# Sheets that contain nitrogen compared by mean nearest-neighbour distance, energy above the bulk and layer spacing

Here we give calculated mean nearest-neighbour distance, energy above the bulk and layer spacing for 6 sheets that contain nitrogen. All values come from PET-OMAD-S+D3(BJ) runs in UPET.

<table>
<tr><th>crystal</th><th>form</th><th>mean nearest-neighbour distance (Å)</th><th>energy above the bulk (J/m²)</th><th>layer spacing (Å)</th></tr>
<tr><td>ZrNCl</td><td>2 layers</td><td>2.310</td><td>0.45</td><td>8.92</td></tr>
<tr><td>ZrTiN2Cl2</td><td>2 layers</td><td>2.206</td><td>0.46</td><td>8.86</td></tr>
<tr><td>HfTi3N4Cl4</td><td>2 layers</td><td>2.140</td><td>0.40</td><td>7.53</td></tr>
<tr><td>Zn2NCl</td><td>3 layers</td><td>2.026</td><td>0.50</td><td>6.34</td></tr>
<tr><td>B4PN3</td><td>2 layers</td><td>1.509</td><td>0.43</td><td>3.52</td></tr>
<tr><td>AgNO2</td><td>2 layers</td><td>1.454</td><td>0.48</td><td>3.67</td></tr>
</table>

As the mean nearest-neighbour distance rises, the layer spacing mostly rises too, though not in every case. Compare B4PN3 and AgNO2: B4PN3 has the larger mean nearest-neighbour distance, 1.509 Å against 1.454 Å, yet its layer spacing of 3.52 Å is smaller than the 3.67 Å found for AgNO2. The largest mean nearest-neighbour distance in the table belongs to ZrNCl (2.310 Å), the smallest to AgNO2 (1.454 Å).